**Volume per atom, minimum direct gap and density of crystals that contain yttrium**

For 12 crystals that contain yttrium, we calculate the volume per atom, minimum direct gap and density with optB88-vdW, running the calculations in VASP, and collect the results in the table below. We take the mean atomic mass straight from each formula rather than from the calculations.

| crystal | structure | volume per atom (Å³) | minimum direct gap (eV) | mean atomic mass (u) | density (g/cm³) |
|---|---|---|---|---|---|
| YAlO3 | cubic perovskite | 10.120 | 3.52 | 32.8 | 5.378 |
| YAlO3 | R-3c | 10.238 | 5.14 | 32.8 | 5.316 |
| YAlO3 | Imma | 10.272 | 4.41 | 32.8 | 5.299 |
| YAlO3 | Pnma | 10.332 | 5.72 | 32.8 | 5.268 |
| YScAlN3 | P3m1 | 11.481 | 1.57 | 33.8 | 4.890 |
| YAlO3 | P6_3/mmc | 11.889 | 4.05 | 32.8 | 4.578 |
| YScGaN3 | P3m1 | 11.900 | 1.88 | 40.9 | 5.712 |
| YGaN2 | R-3m | 12.149 | 1.76 | 46.7 | 6.378 |
| YScInN3 | P3m1 | 12.998 | 2.08 | 48.5 | 6.189 |
| LuYF6 | P2/m | 14.088 | 7.48 | 47.2 | 5.567 |
| Y2AlN3 | P6_3mc | 15.681 | 2.35 | 41.1 | 4.356 |
| YN | P6_3/mmc | 17.137 | 1.02 | 51.5 | 4.986 |

YN has the largest volume per atom in the table, 17.137 Å³, while YAlO3 (cubic perovskite) has the smallest, 10.120 Å³. Crystals with a higher mean atomic mass mostly have a larger volume per atom as well. With a mean atomic mass of 48.5 u, YScInN3 outranks Y2AlN3 at 41.1 u. Its volume per atom, however, comes out smaller: 12.998 Å³ for YScInN3 against 15.681 Å³ for Y2AlN3. YScGaN3 and Y2AlN3 have nearly the same mean atomic mass, 40.9 u and 41.1 u, but clearly different volumes per atom, 11.900 Å³ and 15.681 Å³.